# Calculated density and minimum optical phonon frequency for crystals of space group R32

We calculated density and minimum optical phonon frequency for 15 crystals of space group R32. The runs used MACE-MPA-0 in MACE 0.3.16. Results are in the table. Mean atomic mass is included for reference. It is derived from the formula alone.

```
crystal    density (g/cm³)  mean atomic mass (u)  min. optical phonon at Γ (cm⁻¹)
ZnIn5                 6.94                 106.6                            14.97
PtRh5B6              10.39                  64.5                            88.75
Y2ZrPbO6              6.23                  57.2                          -260.06
KLiTa2O6              6.75                  50.4                          -181.16
Sc2NbPbO6             6.04                  48.6                          -250.97
Sc2ZrPbO6             6.12                  48.4                          -253.82
BaZrGa2O6             6.36                  46.4                          -267.56
Sc2PbB2S7             2.55                  45.3                           -38.73
SrSc2HfO6             5.82                  45.2                          -228.97
Sc2TiPbO6             5.61                  44.1                          -312.37
NaLiNb2S6             3.26                  40.8                          -141.72
LiCuRu2O6             5.99                  36.9                          -189.60
ScFeO3                4.34                  29.8                           129.32
MgGeO3                4.80                  29.0                           198.47
CaTiAl2O6             3.98                  23.8                          -342.90
```

The minimum optical phonon frequency of MgGeO3 is the highest in the set (198.47 cm⁻¹). The minimum optical phonon frequency of CaTiAl2O6 is the lowest (-342.90 cm⁻¹). No clear link between the mean atomic mass and the minimum optical phonon frequency appears in these results. Mean minimum optical phonon frequency: -178.15 cm⁻¹ for the 11 crystals that contain oxygen, -19.18 cm⁻¹ for the rest. Read negative values as imaginary frequencies. Any such value means this form of the structure is not stable.